## Table of change in volume per atom, substitution energy and distance to the site's neighbours for point defects in crystals that contain gallium

This page collects 14 point defects in crystals that contain gallium together with their change in volume per atom, substitution energy and distance to the site's neighbours, which we calculated with PBE using the unnamed code.

```
crystal      crystal structure                                                                defect  change in volume (%)  substitution energy (eV)  mean distance to neighbours (Å)
ScGaInSb3                 I4mm                                            Hg-doped, cell of 30 atoms                 -0.44                      0.37                             3.05
GaInSbAs                   R3m                                            Sn-doped, cell of 28 atoms                 -0.29                      0.66                             2.74
Al2Ga3InN6               P-4m2                                            Hg-doped, cell of 48 atoms                  0.33                      2.92                             2.25
AlGa2In2Sb5                R3m                                            Cd-doped, cell of 40 atoms                  0.62                      0.51                             2.81
AlGa2In5Sb8               Amm2                                            Mg-doped, cell of 32 atoms                  0.63                      0.08                             2.81
GaInN2                     R3m                                            Ge-doped, cell of 28 atoms                  0.76                      1.06                             1.96
Al2Ga4InSb7                 Cm                                            Mg-doped, cell of 28 atoms                  0.80                      0.20                             2.79
GaIn3N4                     Cm   Cd-doped, +1.2% biaxial strain in the (001) plane, cell of 32 atoms                  1.06                      2.69                             2.25
GaInAsP             I2_12_12_1                                            Se-doped, cell of 32 atoms                  1.34                      0.16                             2.67
Ga2HgS4                    I-4                                            In-doped, cell of 35 atoms                  1.59                      0.03                             2.58
GaInP2                  Pmn2_1  Sn-doped, −2.25% biaxial strain in the (001) plane, cell of 32 atoms                  1.73                      1.75                             2.57
ScGa2N3                 P6_3mc                                            Si-doped, cell of 48 atoms                  2.76                      3.74                             2.40
AlGaIn5N7                  R3m                                            Si-doped, cell of 42 atoms                  2.95                      3.04                             2.48
Al3GaIn2N6                P3m1                                             S-doped, cell of 36 atoms                  3.95                      1.53                             2.33
```

Of all the crystals in the table, Hg-doped ScGaInSb3 has the largest distance to the site's neighbours at 3.05 Å, while Ge-doped GaInN2 has the smallest at 1.96 Å. Crystals with a higher substitution energy mostly have a smaller distance to the site's neighbours, although the trend is not strict. Si-doped AlGaIn5N7 and Ge-doped GaInN2 break the pattern: Si-doped AlGaIn5N7 has the higher substitution energy of the two (3.04 eV versus 1.06 eV), and still its distance to the site's neighbours (2.48 Å) is larger than that of Ge-doped GaInN2 (1.96 Å). Taken as a group, the 6 crystals that contain nitrogen have a mean distance to the site's neighbours of 2.28 Å, the others one of 2.75 Å. All defects here are neutral, and the energies are given for atoms exchanged with the pure elements.